Values of electron affinity, band gap and ionisation energy for 11 films that contain titanium are given below. They were computed with VASP 6.6.1 using HSEsol. Crystal structures were relaxed with PBEsol before these calculations.

```
crystal        crystal structure                     film  electron affinity (eV)  band gap (eV)  ionisation energy (eV)
TiGe2O6(001)                  C2                   17.3 Å                    4.23          5.405                     9.6
TiGeO4(100)               Pmn2_1                    5.8 Å                    4.58          4.587                     9.2
ZrTiO4(100)                I-4m2                    7.8 Å                    3.32          4.570                     7.9
TiO2(100)                   C2/m                   11.7 Å                    4.23          4.397                     8.6
HfTiO4(010)             P2_12_12                    7.6 Å                    3.43          4.182                     7.6
MgHfTiO5(100)               C2/m                   10.0 Å                    4.29          4.170                     8.5
Sr2TiO4(001)              I4/mmm                    6.3 Å                    1.61          3.418                     5.0
TiSiN2O(010)                  Cc                    5.8 Å                    2.89          3.212                     6.1
Ti4SeO7(100)                   –  12 Å, Se at the surface                    4.96          2.214                     7.2
TiSiO4(010)                 Cmmm                    9.5 Å                    6.53          1.940                     8.5
TiSiC2(11-20)               P3m1                    4.9 Å                    3.48          1.202                     4.7
```

Among the crystals listed, ionisation energy is highest for TiGe2O6(001) and lowest for TiSiC2(11-20), with 9.6 eV and 4.7 eV respectively. A higher ionisation energy mostly goes with a larger band gap. The tendency does not hold for TiSiO4(010) compared with Sr2TiO4(001). Although TiSiO4(010) has the higher ionisation energy (8.5 eV, against 5.0 eV for Sr2TiO4(001)), its band gap of 1.940 eV is smaller than the 3.418 eV of Sr2TiO4(001). Mean ionisation energy: 6.4 eV for the 3 crystals that contain silicon, 8.0 eV for the rest. Similar ionisation energy does not imply similar band gap: TiO2(100) has 8.6 eV and 4.397 eV, TiSiO4(010) has 8.5 eV and 1.940 eV.